# Computed Poisson's ratio and longitudinal speed of sound for crystals that contain gallium

We calculated the Poisson's ratio and longitudinal speed of sound of 8 crystals that contain gallium with HSEsol, running the calculations in the unnamed plane-wave code. The table gathers the results.

```
crystal       structure  Poisson's ratio  longitudinal speed of sound (km/s)
HfZn3Ga3           R-3m             0.25                                4.53
HfZn3AlGa2         C2/m             0.24                                4.77
Ga2Cu2SeS3           C2             0.31                                5.29
Ga2Cu2Se3S           C2             0.30                                4.76
ZnGaCuS3             Cm             0.31                                5.54
GaCuSeS              Cc             0.30                                5.01
HfZn3Al2Ga         C2/m             0.23                                5.00
ZnGa2CdCu2S6         P1             0.32                                5.24
```

For longitudinal speed of sound, the table runs from 4.53 km/s for HfZn3Ga3 up to 5.54 km/s for ZnGaCuS3. In this table, Poisson's ratio and longitudinal speed of sound tend to move in the same direction, with a higher Poisson's ratio in most cases pairing with a higher longitudinal speed of sound.

The trend breaks for HfZn3Ga3 and HfZn3Al2Ga: HfZn3Ga3 has a higher Poisson's ratio (0.25, against 0.23 for HfZn3Al2Ga), but the longitudinal speed of sound of HfZn3Ga3 is lower, at 4.53 km/s against 5.00 km/s. The 5 crystals that contain sulfur have a mean longitudinal speed of sound of 5.17 km/s. For the others the mean is 4.77 km/s.